## Computed volume per atom and lattice parameter c for a set of crystals of space group R3 that contain sulfur

Listed below are 7 crystals of space group R3 that contain sulfur and their volume per atom and lattice parameter c, each computed in CP2K with LDA. A slight underestimate of the volume is usual for LDA, and the densities are correspondingly slightly too high.

| crystal | volume per atom (Å³) | c (Å) |
|---|---|---|
| Ni3SO6 | 8.690 | 12.9629 |
| Cr2AlCuS6 | 15.950 | 16.4085 |
| Al2GaInS6 | 18.020 | 16.5193 |
| AlGa2InS6 | 18.304 | 16.5964 |
| Sc2AlGaS6 | 18.681 | 16.6222 |
| AlGaIn2S6 | 19.303 | 16.8239 |
| Mg5ZnS6 | 21.772 | 19.1706 |

The smallest lattice parameter c was calculated for Ni3SO6, 12.9629 Å, whereas Mg5ZnS6 reaches the largest lattice parameter c in the set, 19.1706 Å. For all crystals listed, the sequence by lattice parameter c matches the sequence by volume per atom entry for entry.